## Elastic constant C33, effective hole mass and Poisson's ratio of crystals of space group R3m, calculated

Calculated values of elastic constant C33, effective hole mass and Poisson's ratio follow for 7 crystals of space group R3m. Method: PBE+D3(BJ). Program: CP2K.

| crystal | C33 (GPa) | hole mass (mₑ) | Poisson's ratio |
|---|---|---|---|
| ZnSiN2 | 365 | 0.646 | 0.2753 |
| Al4AsP3 | 166 | 0.348 | 0.2649 |
| Al2AsP | 158 | 0.287 | 0.2626 |
| Al5As3P2 | 156 | 0.294 | 0.2616 |
| AlGaSbAs | 122 | 0.111 | 0.2594 |
| AlBSbAs | 191 | 0.220 | 0.2157 |
| GaBSbAs | 179 | 0.144 | 0.2129 |

ZnSiN2 has the highest Poisson's ratio in the table, at 0.2753. GaBSbAs has the lowest, at 0.2129. Sorting by effective hole mass roughly sorts by Poisson's ratio too. A larger effective hole mass mostly means a higher Poisson's ratio. An exception: Al5As3P2 has a larger effective hole mass than Al2AsP (0.294 mₑ, 0.287 mₑ), but a lower Poisson's ratio (0.2616, 0.2626). For crystals that contain antimony (3 of them), the average Poisson's ratio is 0.2293. For the others it is 0.2661.